For 7 point defects in crystals that contain nitrogen, the table gives the maximum gap near the Fermi level and outward shift of the neighbours as calculated with LDA using the unnamed code.

```json
[
  {"crystal": "Al5GaAs3P2N", "crystal structure": "Cm", "defect": "As vacancy (site 1 of 3), cell of 35 atoms", "max. gap near the Fermi level (eV)": 0.6, "mean outward shift of neighbours (Å)": -0.3},
  {"crystal": "ScAlN2", "crystal structure": "P3m1", "defect": "Sc vacancy, cell of 35 atoms", "max. gap near the Fermi level (eV)": 2.7, "mean outward shift of neighbours (Å)": 0.0},
  {"crystal": "Sc2InN3", "crystal structure": "P-3m1", "defect": "N vacancy (next to 6 Sc), +3% biaxial strain in the (0001) plane, cell of 23 atoms", "max. gap near the Fermi level (eV)": 0.4, "mean outward shift of neighbours (Å)": 0.1},
  {"crystal": "Al2GaInN4", "crystal structure": "I-4", "defect": "In-on-Ga antisite, cell of 40 atoms", "max. gap near the Fermi level (eV)": 2.2, "mean outward shift of neighbours (Å)": 0.2},
  {"crystal": "Sc3AlN4", "crystal structure": "Cmmm", "defect": "Al vacancy, cell of 31 atoms", "max. gap near the Fermi level (eV)": 0.3, "mean outward shift of neighbours (Å)": 0.2},
  {"crystal": "Si5GeN8", "crystal structure": "I-4", "defect": "Si vacancy (site 1 of 2), cell of 27 atoms", "max. gap near the Fermi level (eV)": 2.8, "mean outward shift of neighbours (Å)": 0.2},
  {"crystal": "Sc3Al3GaIn4BN12", "crystal structure": "P3", "defect": "N vacancy (site 1 of 8), cell of 23 atoms", "max. gap near the Fermi level (eV)": 0.7, "mean outward shift of neighbours (Å)": 0.5}
]
```

In this table, the maximum gap near the Fermi level and the outward shift of the neighbours show no clear relation.